15 crystals of space group P-62m are listed below with their transverse speed of sound and shear modulus. All values were calculated with MACE-MPA-0 in MACE.

| crystal | transverse speed of sound (km/s) | shear modulus (GPa) |
|---|---|---|
| Ni6BAs2 | 2.533 | 55 |
| Ni2As | 1.452 | 18 |
| LaInPt | 1.835 | 34 |
| NiRu2 | 3.403 | 129 |
| ZrPdSi | 3.218 | 78 |
| LaInAu | 1.711 | 28 |
| Al2Pd | 2.715 | 42 |
| TaNb5N6 | 4.367 | 176 |
| Ti6SiGe2 | 3.882 | 80 |
| Zr6ZnSb2 | 2.621 | 50 |
| TiNiSi | 3.713 | 78 |
| InPd5 | 1.985 | 43 |
| Zr3Al3Cu2Pd | 2.917 | 54 |
| TaPdSi | 2.745 | 88 |
| Hf12CoAgBi4 | 1.872 | 46 |

Ni2As sits at the bottom in shear modulus with 18 GPa. TaNb5N6 sits at the top with 176 GPa. Where the transverse speed of sound is higher, the shear modulus is usually higher too. One case against the trend: for TiNiSi the transverse speed of sound is 3.713 km/s and the shear modulus is 78 GPa, for TaPdSi the transverse speed of sound is 2.745 km/s and the shear modulus is 88 GPa. The higher transverse speed of sound here comes with the lower shear modulus. The 3 crystals that contain indium have a mean shear modulus of 35 GPa, the others one of 74 GPa.